# Calculated effective hole mass, effective electron mass and band gap: crystals that contain zinc

The table below collects the effective hole mass, effective electron mass and band gap for 8 crystals that contain zinc, computed with PBEsol+U in VASP. Unlike the other columns, the mean atomic mass follows from the formula alone.

| crystal | hole mass (mₑ) | electron mass (mₑ) | mean atomic mass (u) | band gap (eV) |
|---|---|---|---|---|
| MgZnAlCuTe4 (I-4) | 0.34 | 0.131 | 86.33 | 1.64 |
| Mg2ZnCdTe4 (P3m1) | 0.31 | 0.118 | 92.10 | 1.17 |
| Ba3ZnP2O (P4/mmm) | 0.31 | 0.417 | 79.33 | 0.41 |
| ZnAl3GaCdO8 (R3m) | 1.10 | 0.299 | 32.60 | 2.91 |
| Mg3Zn3SeS5 (P3m1) | 0.45 | 0.200 | 42.36 | 2.08 |
| MgZnO2 (P-6m2) | 1.09 | 0.278 | 30.42 | 2.17 |
| ZnSiN2 (P3m1) | 0.72 | 0.270 | 30.37 | 1.13 |
| Mg2ZnHgTeS3 (Cm) | 0.37 | 0.162 | 67.30 | 1.34 |

Of all the crystals here, ZnAl3GaCdO8 gives the largest band gap, 2.91 eV, and Ba3ZnP2O the smallest band gap, 0.41 eV. As a rough rule in this table, a larger effective hole mass goes along with a larger band gap, with some exceptions. Take ZnSiN2 and MgZnAlCuTe4, though. The effective hole mass of ZnSiN2 is larger, 0.72 mₑ to 0.34 mₑ, but its band gap, at 1.13 eV, is smaller than the 1.64 eV of MgZnAlCuTe4.